Crystals that contain dysprosium: volume per atom and formation energy

We calculated the volume per atom and formation energy for 12 crystals that contain dysprosium using SevenNet-l3i5 in SevenNet, and the results are gathered in the table.

| crystal | volume per atom (Å³) | formation energy (eV/atom) |
|---|---|---|
| BaSrDyTaO6 (F-43m) | 15.25 | −3.1473 |
| DyBi2O4F (P4/mmm) | 16.02 | −2.2028 |
| DyBi2ClO4 (P4/mmm) | 17.23 | −2.0573 |
| DyBi2BrO4 (P4/mmm) | 17.96 | −2.0225 |
| DyBi2IO4 (P4/mmm) | 18.96 | −1.9572 |
| NaDyPd6O8 (Pm-3) | 12.37 | −1.0908 |
| DyPtBi (half-Heusler) | 25.54 | −1.0437 |
| DyLuPt2Bi2 (P-4m2) | 25.16 | −1.0218 |
| DyPdBi (half-Heusler) | 25.40 | −0.9424 |
| LiDy4Cd2Fe (R-3m) | 24.73 | −0.1169 |
| LiDy4Cd2Re (R-3m) | 24.59 | −0.0822 |
| LiDy4MnCd2 (R-3m) | 25.51 | −0.0774 |

The highest formation energy in the table belongs to LiDy4MnCd2, at −0.0774 eV/atom. At the other end, BaSrDyTaO6 has the lowest formation energy, at −3.1473 eV/atom. The formation energy mostly follows the volume per atom. Crystals whose volume per atom is larger generally show a higher formation energy. DyPtBi runs against this trend. Its volume per atom is larger than that of LiDy4Cd2Re (25.54 Å³ against 24.59 Å³), yet its formation energy is lower (−1.0437 eV/atom against −0.0822 eV/atom).